**Point defects in crystals that contain indium: maximum shift of a host atom, maximum atomic spin moment and outward shift of the neighbours**

For 7 point defects in crystals that contain indium, the table gives the maximum shift of a host atom, maximum atomic spin moment and outward shift of the neighbours as calculated with PBEsol in VASP 6.6.1.

| crystal | crystal structure | defect | max. shift of a host atom (Å) | max. spin moment of an atom (μB) | mean outward shift of neighbours (Å) |
|---|---|---|---|---|---|
| MgIn4CdO8 | F-43m | Mg-on-In antisite, cell of 28 atoms | 0.07 | 0.1 | −0.05 |
| ScInO3 | P6_3/mmc | Sc vacancy, cell of 29 atoms | 0.10 | 0.4 | 0.05 |
| TaInO4 | P2/c | In vacancy, cell of 23 atoms | 0.33 | 0.6 | 0.06 |
| NaInO2 | R-3m | Na vacancy, cell of 27 atoms | 0.08 | 0.1 | 0.08 |
| LiInO2 | I4_1/amd | Li vacancy, +1.2% biaxial strain in the (001) plane, cell of 31 atoms | 0.15 | 0.1 | 0.12 |
| ScInCdO4 | R3m | Cd vacancy, cell of 27 atoms | 0.14 | 0.4 | 0.13 |
| Ga2InN3 | I-4m2 | Ga vacancy, +2% biaxial strain in the (001) plane, cell of 29 atoms | 0.34 | 0.4 | 0.31 |

The outward shift of the neighbours ranges from −0.05 Å for the Mg-on-In antisite in MgIn4CdO8 to 0.31 Å for the Ga vacancy in Ga2InN3. Crystals with a larger outward shift of the neighbours mostly have a larger maximum shift of a host atom as well. The tendency fails for the Cd vacancy in ScInCdO4 against the In vacancy in TaInO4: the outward shift of the neighbours of the Cd vacancy in ScInCdO4 is larger (0.13 Å versus 0.06 Å), and still its maximum shift of a host atom is smaller (0.14 Å versus 0.33 Å).